Formation energy, Poisson's ratio and bulk modulus of crystals that contain carbon: calculated values

This table contains 6 crystals that contain carbon. For each, the formation energy, Poisson's ratio and bulk modulus were calculated with PET-OMat-S+D3(BJ) in UPET 0.3.1.

```json
[
  {"crystal": "In4SeC2S", "structure": "I-4", "formation energy (eV/atom)": 0.15, "Poisson's ratio": 0.2988, "bulk modulus (GPa)": 76.51},
  {"crystal": "LiTlC", "structure": "half-Heusler", "formation energy (eV/atom)": 0.72, "Poisson's ratio": 0.2185, "bulk modulus (GPa)": 87.67},
  {"crystal": "LiInC", "structure": "half-Heusler", "formation energy (eV/atom)": 0.35, "Poisson's ratio": 0.1958, "bulk modulus (GPa)": 90.92},
  {"crystal": "Ga4SeC2S", "structure": "I-4", "formation energy (eV/atom)": -0.16, "Poisson's ratio": 0.2386, "bulk modulus (GPa)": 101.66},
  {"crystal": "LiGaC", "structure": "half-Heusler", "formation energy (eV/atom)": 0.03, "Poisson's ratio": 0.1056, "bulk modulus (GPa)": 118.60},
  {"crystal": "LiAlC", "structure": "half-Heusler", "formation energy (eV/atom)": -0.23, "Poisson's ratio": 0.1363, "bulk modulus (GPa)": 140.57}
]
```

In most cases, a higher formation energy goes with a lower bulk modulus. The tendency does not hold for LiTlC compared with In4SeC2S. Although the formation energy of LiTlC is higher, at 0.72 eV/atom against 0.15 eV/atom, its bulk modulus of 87.67 GPa is higher than the 76.51 GPa of In4SeC2S. The formation energy is highest for LiTlC, at 0.72 eV/atom, and lowest for LiAlC, at −0.23 eV/atom.